**Computed volume per atom, density and minimum direct gap of crystals of two elements**

What you see in the table are the volume per atom, density and minimum direct gap of 14 crystals of two elements, calculated with MS2 using VASP. The mean atomic mass is not a calculated result. It follows directly from the formula.

| crystal | structure | volume per atom (Å³) | density (g/cm³) | minimum direct gap (eV) | mean atomic mass (u) |
|---|---|---|---|---|---|
| LiO | P4_2/mnm | 9.575 | 1.99 | 4.12 | 11.5 |
| AlN | wurtzite | 10.357 | 3.29 | 4.65 | 20.5 |
| SiO2 | P3_121 | 12.795 | 2.60 | 6.59 | 20.0 |
| WO3 | P4/nmm | 14.003 | 6.87 | 0.70 | 58.0 |
| ScF3 | ReO3 type | 16.638 | 2.54 | 7.37 | 25.5 |
| SrH2 | fluorite | 16.763 | 2.96 | 3.40 | 29.9 |
| GeO2 | P6_222 | 16.892 | 3.43 | 3.31 | 34.9 |
| SiGe | Ama2 | 21.394 | 3.91 | 0.80 | 50.4 |
| NaCl | rock salt | 21.425 | 2.26 | 6.00 | 29.2 |
| Si7Sn | P-43m | 21.597 | 3.03 | 0.61 | 39.4 |
| SiGe4 | I-4m2 | 22.339 | 4.74 | 0.66 | 63.7 |
| SiGe7 | Cmm2 | 22.550 | 4.94 | 0.27 | 67.1 |
| SiGe7 | Pmm2 | 22.577 | 4.93 | 0.82 | 67.1 |
| CsBr | CsCl type | 40.550 | 4.36 | 5.21 | 106.4 |

As a rough pattern, crystals with a higher density also tend to have a higher mean atomic mass, though not every pair follows it. WO3 and CsBr go against the trend. WO3 has the higher density of the two (6.87 g/cm³ versus 4.36 g/cm³), but its mean atomic mass of 58.0 u is lower than the 106.4 u we get for CsBr.

Why is CsBr less dense than WO3 when its atoms are heavier? They take up more room (40.550 Å³ per atom against 14.003 Å³), and density is mean atomic mass over volume per atom. That fully accounts for it. AlN and SrH2 break the pattern too. AlN has the higher density of the two (3.29 g/cm³ against 2.96 g/cm³), but its mean atomic mass of 20.5 u is lower than the 29.9 u of SrH2. Here SrH2 has heavier atoms than AlN and is still less dense. The explanation is the volume: each atom of SrH2 takes 16.763 Å³, each atom of AlN only 10.357 Å³. Density is mean atomic mass divided by volume per atom, so nothing else is needed.